The table lists 6 crystals that contain lanthanum with their mean nearest-neighbour distance and density of states near the Fermi level. We calculated these values with PBE+rVV10L, using VASP.

```
crystal            mean nearest-neighbour distance (Å)  DOS within 0.2 eV of the Fermi level (states/eV per atom)
LaRu3Si2 (P6/mmm)                                 2.57                                                       0.94
LaZn3Si2 (P6/mmm)                                 2.69                                                       0.46
LaIr3Si2 (P6/mmm)                                 2.59                                                       0.32
LaZn (CsCl type)                                  3.24                                                       1.05
LaGa2 (P6/mmm)                                    2.77                                                       0.54
LaHg (CsCl type)                                  3.37                                                       1.42
```

Among these crystals, the mean nearest-neighbour distance is largest for LaHg (3.37 Å). It is smallest for LaRu3Si2 (2.57 Å). In most cases, the crystals with a higher density of states near the Fermi level also have a larger mean nearest-neighbour distance. LaRu3Si2 and LaZn3Si2 form an exception. LaRu3Si2 leads in density of states near the Fermi level, with 0.94 states/eV per atom against 0.46 states/eV per atom. Its mean nearest-neighbour distance is smaller nonetheless, with 2.57 Å against 2.69 Å.